Table of minimum direct gap and ionisation energy for films that contain lithium

7 films that contain lithium listed. Their minimum direct gap and ionisation energy were calculated with r2SCAN, run in GPAW. Before these runs, all structures were relaxed with PBEsol.

```
crystal,crystal structure,film,minimum direct gap (eV),ionisation energy (eV)
LiAlH4(110),P-43m,8.5 Å,4.73,6.96
Li2O(111),antifluorite,10.6 Å,3.43,4.13
LiC(010),Immm,21.7 Å,3.14,6.48
LiGaSeS(100),Pmn2_1,9.7 Å,2.57,6.04
Li2In2TeS3(11-20),–,"8 Å, Te at the surface",2.33,6.10
Li3N(10-10),P6/mmm,12.5 Å,1.41,2.83
Li2Cu4S3(001),–,"8 Å, Li at the surface",0.72,3.11
```

Largest value of ionisation energy is for LiAlH4(110) (6.96 eV). Smallest is for Li3N(10-10) (2.83 eV). Ionisation energy and minimum direct gap tend to rise together here. There are exceptions. Li2In2TeS3(11-20) and Li2O(111) go against this. Ionisation energy: 6.10 eV for Li2In2TeS3(11-20), 4.13 eV for Li2O(111). Minimum direct gap: 2.33 eV for Li2In2TeS3(11-20), 3.43 eV for Li2O(111). So Li2In2TeS3(11-20) has the higher ionisation energy but the smaller minimum direct gap.